The table lists the net spin moment per atom, band gap, lattice parameter c and lattice parameter b of 7 crystals of space group P-1 that contain oxygen, as calculated with PBE in the unnamed plane-wave code.

| crystal | net moment per atom (μB) | band gap (eV) | c (Å) | b (Å) |
|---|---|---|---|---|
| Gd4LuSc3O12 | 1.4 | 3.02 | 8.1187 | 5.81 |
| La2MnSiO6 | 0.5 | 1.51 | 5.5352 | 5.48 |
| La2FeSiO6 | 0.4 | 0.24 | 5.4803 | 5.41 |
| La2NiSiO6 | 0.2 | 1.24 | 5.4381 | 5.41 |
| Y4TiNi3O12 | 0.2 | 0.00 | 7.5181 | 5.62 |
| NaVH3O | 0.2 | 0.00 | 5.5915 | 5.10 |
| HfTiTaNbO8 | 0.2 | 0.00 | 5.7382 | 5.73 |

A tendency is seen for the band gap to be larger in crystals whose net spin moment per atom is larger. La2FeSiO6 does not follow this tendency. Compared with La2NiSiO6, it has the larger net spin moment per atom (0.4 μB against 0.2 μB), but the smaller band gap (0.24 eV against 1.24 eV). The band gaps from PBE are, as a rule, smaller than measured band gaps. It cannot be concluded from these calculations that all of the crystals can be made. Several exist only on paper.